# Minimum direct gaps for crystals of three elements

The data cover 19 crystals of three elements. Their minimum direct gaps were computed in GPAW at the LDA level. Atomic positions and cells were relaxed beforehand with r2SCAN. Unlike the other columns, the mean atomic mass is fixed by the formula.

```
crystal,minimum direct gap (eV),mean atomic mass (u)
KSnAs (P6_3mc),0.43,77.58
Si4Ge5Sn (I-4),0.98,59.42
Zr3Si5C8 (P-4),0.32,31.89
CuBiO2 (Pma2),1.07,76.13
ScBiO3 (I4/mcm),1.25,60.39
Cs3BiBr6 (Fm-3m),3.24,108.71
MgCdTe2 (P-4m2),1.20,97.98
InAlN2 (P-6m2),1.36,42.45
AuSi2N3 (Cmc2_1),1.80,49.19
NaSbS2 (C2/m),0.35,52.22
Cs3ScBr6 (Fm-3m),3.22,92.31
CdTiO3 (Pna2_1),2.25,41.65
HfSn3O8 (P-42m),1.80,55.22
AlCuO2 (P6_3/mmc),2.73,30.63
ScTaO4 (Cmc2_1),3.51,48.32
Sc4GeO8 (C2/m),3.44,29.27
InAsS4 (I-4),2.08,53.00
CdGeP2 (I-42d),0.64,61.75
GeSeS (I2_12_12_1),1.82,61.22
```

Knowing the minimum direct gap of a crystal here gives no clear hint about its mean atomic mass. The 4 crystals that contain scandium have a mean minimum direct gap of 2.85 eV. The other crystals have a mean of 1.47 eV.